Effective electron mass, minimum direct gap and effective hole mass of crystals that contain nitrogen

Here we compare effective electron mass, minimum direct gap and effective hole mass for 8 crystals that contain nitrogen. The values come from calculations with mTASK, run in VASP. Structure relaxation was done separately, with r2SCAN. The formula fixes the mean atomic mass. It is not an output of the calculations.

```
crystal	structure	electron mass (mₑ)	minimum direct gap (eV)	mean atomic mass (u)	hole mass (mₑ)
Sc2AlIn2N5	R3m	0.628	3.3	41.66	0.5
Mg2HgC3N6	C2/m	0.985	2.5	30.77	0.9
Ca2HgC3N6	C2/m	1.100	2.4	33.40	0.9
ZnMoN2	P6_3/mmc	0.514	1.9	47.34	0.8
CaMg2PN	P4/mmm	0.187	1.7	26.73	0.3
CaMg2AsN	P4/mmm	0.150	1.4	35.52	0.3
CaMg2SbN	P4/mmm	0.170	1.2	44.89	0.2
CaMg2BiN	P4/mmm	0.093	0.9	62.34	0.2
```

- As a rule, a larger effective hole mass goes with a larger effective electron mass. Some crystals may not follow it.
- ZnMoN2 goes against this. Its effective hole mass is larger than that of Sc2AlIn2N5, 0.8 mₑ against 0.5 mₑ. Yet its effective electron mass is smaller: 0.514 mₑ against 0.628 mₑ.
- Ca2HgC3N6 has the largest effective electron mass in the table, at 1.100 mₑ. CaMg2BiN has the smallest effective electron mass, at 0.093 mₑ.
- Replace one element by the next one down its group: CaMg2PN 0.187 mₑ, CaMg2AsN 0.150 mₑ, CaMg2SbN 0.170 mₑ, CaMg2BiN 0.093 mₑ. The effective electron mass follows no single direction.